### Computed maximum atomic spin moment and surface energy for a set of films that contain titanium

Using VASP with LDA, I calculated the maximum atomic spin moment and surface energy of 6 films that contain titanium, and these are the values.

```
crystal,crystal structure,film,max. spin moment of an atom (μB),surface energy (J/m²)
TiFe2(10-10),P6_3/mmc,4.0 Å,1.7,3.281
TiFeCoRe(110),P4mm,8.3 Å,0.9,2.610
TiMnCo2(110),Heusler,8.0 Å,3.1,2.530
TiVO4(010),Cmmm,12.9 Å,1.0,0.641
TiClF(11-20),P6_3/mmc,4.0 Å,1.0,0.369
TiBrCl(101),P4/nmm,10.8 Å,1.6,0.233
```

The largest maximum atomic spin moment I found is that of TiMnCo2(110) (3.1 μB). The smallest maximum atomic spin moment is that of TiFeCoRe(110) (0.9 μB). There is no clear pattern connecting the maximum atomic spin moment with the surface energy in these data.